# Calculated gap between filled and empty levels, maximum shift of a host atom and outward shift of the neighbours of point defects in crystals that contain selenium

Listed below are the calculated gap between filled and empty levels, maximum shift of a host atom and outward shift of the neighbours of 6 point defects in crystals that contain selenium. The calculations were done with PBE in CP2K 2026.2.

| crystal | crystal structure | defect | gap between filled and empty levels (eV) | max. shift of a host atom (Å) | mean outward shift of neighbours (Å) |
|---|---|---|---|---|---|
| AlAgSe2 | I-42d | Ag vacancy, cell of 31 atoms | 0.00 | 0.2 | -0.2 |
| Pb4TeSeS2 | P2/m | Te-on-S antisite (site 1 of 2), cell of 32 atoms | 0.10 | 0.2 | 0.1 |
| TiSeS | – | S-on-Se antisite, sheet, cell of 36 atoms | 0.00 | 0.0 | 0.0 |
| GeAsSe | – | As vacancy, sheet, cell of 23 atoms | 0.00 | 0.9 | 0.0 |
| PtSe2 | – | Pt vacancy, sheet, cell of 35 atoms | 0.42 | 0.7 | -0.1 |
| Zn3SeS2 | Cm | S-on-Se antisite, +1.2% biaxial strain in the (11-20) plane, cell of 24 atoms | 1.34 | 0.1 | -0.1 |

No clear trend links the gap between filled and empty levels to the outward shift of the neighbours in this table.